**Work function, surface energy and density of states near the Fermi level of films that contain tantalum**

The work function, surface energy and density of states near the Fermi level shown here for 9 films that contain tantalum were obtained by calculation, with PBE as the method and GPAW as the program.

| crystal | crystal structure | film | work function (eV) | surface energy (J/m²) | DOS within 0.2 eV of the Fermi level (states/eV per atom) |
|---|---|---|---|---|---|
| TaN(11-20) | WC type | 7.4 Å | 4.42 | 3.09 | 0.54 |
| Ta3Si5Ge(001) | C2 | 6.6 Å | 4.23 | 2.33 | 0.77 |
| TaMo(100) | Cmmm | 8.1 Å | 3.87 | 3.15 | 1.17 |
| Ta2W(110) | P4/mmm | 4.6 Å | 4.53 | 2.67 | 1.16 |
| Ta2NbCN2(010) | Amm2 | 13.8 Å | 4.48 | 3.15 | 0.39 |
| Ta2NbGe6(001) | C222 | 20.5 Å | 4.37 | 1.73 | 0.57 |
| Ta2WSi6(001) | C222 | 19.7 Å | 4.09 | 2.17 | 0.48 |
| TaCo3(0001) | R-3m | 16.7 Å | 4.99 | 2.73 | 1.30 |
| Ta2NbC3(001) | Immm | 14.3 Å | 4.11 | 3.35 | 0.42 |

The density of states near the Fermi level and the surface energy do not appear to be connected in any evident way here. No crystal in the table exceeds TaCo3(0001) in density of states near the Fermi level, which reaches 1.30 states/eV per atom there, and none falls below Ta2NbCN2(010), at 0.39 states/eV per atom. Among the crystals, 3 contain niobium. Their mean density of states near the Fermi level is 0.46 states/eV per atom, whereas that of the others is 0.90 states/eV per atom.